**The minimum direct gaps of crystals that contain arsenic as calculated**

Calculations with HSEsol in VASP 6.6.1 supply the minimum direct gaps of 9 crystals that contain arsenic, and the table collects the results. It should be kept in mind that the geometries come from a prior relaxation with LDA. Mean atomic mass is included for comparison, but it comes from the formula and not from the calculations.

| crystal | structure | minimum direct gap (eV) | mean atomic mass (u) |
|---|---|---|---|
| In3Sb2As | I-4m2 | 0.334 | 110 |
| GaIn3As4 | P-43m | 0.694 | 89 |
| CsCd4As3 | P4/mmm | 0.747 | 101 |
| In4As3P | P-43m | 0.786 | 89 |
| In2AsP | P3m1 | 0.849 | 84 |
| Ga2InAs3 | Imm2 | 1.069 | 80 |
| K2NiAs2 | Cmcm | 1.380 | 57 |
| Al3In2As5 | R3m | 1.492 | 69 |
| Ba2TaAsO6 | Fm-3m | 3.244 | 63 |

The two ends of the table in minimum direct gap are Ba2TaAsO6, with 3.244 eV, and In3Sb2As, with 0.334 eV, the former having the largest minimum direct gap and the latter the smallest minimum direct gap. As a tendency, the crystals whose mean atomic mass is higher show a smaller minimum direct gap, even if a few do not fit. CsCd4As3 and GaIn3As4 run against this tendency. CsCd4As3 has the higher mean atomic mass (101 u against 89 u), while its minimum direct gap of 0.747 eV is larger than the 0.694 eV of GaIn3As4.